## The formation energy, density and mean nearest-neighbour distance of crystals that contain indium

Calculations with LDA in SIESTA yield the formation energy, density and mean nearest-neighbour distance for 11 crystals that contain indium. These values make up the table. The formula alone fixes the mean atomic mass listed in the table.

| crystal | structure | formation energy (eV/atom) | mean atomic mass (u) | density (g/cm³) | mean nearest-neighbour distance (Å) |
|---|---|---|---|---|---|
| Al5InN6 | P3m1 | -1.59 | 27.81 | 4.196 | 1.89 |
| Ga2InP3 | Cm | -0.31 | 57.86 | 4.451 | 2.38 |
| InB4PN4 | R3m | -0.67 | 24.51 | 4.827 | 1.66 |
| In5AsP4 | R3m | -0.20 | 77.29 | 5.024 | 2.54 |
| AlIn3As4 | Cm | -0.28 | 83.89 | 5.271 | 2.54 |
| In4SbAsP2 | Pmm2 | -0.15 | 89.74 | 5.374 | 2.59 |
| GaIn4Sb3As2 | R3m | -0.13 | 104.41 | 5.716 | 2.66 |
| AlGaIn2N4 | Pm | -0.80 | 47.80 | 6.203 | 1.95 |
| In2NiSn | Heusler | 0.36 | 101.76 | 8.409 | 2.97 |
| InCu2 | cubic Laves | -0.02 | 80.64 | 9.480 | 2.61 |
| Mn2InAu | P4/mmm | 0.24 | 105.42 | 11.304 | 2.70 |

As a rule, a higher formation energy goes with a larger mean nearest-neighbour distance, though the rule need not hold for every pair. One exception is InB4PN4. Its formation energy of -0.67 eV/atom exceeds the -1.59 eV/atom of Al5InN6, but its mean nearest-neighbour distance (1.66 Å) is smaller than that of Al5InN6 (1.89 Å). These calculations say nothing about whether every crystal listed can be made. A few exist only on paper.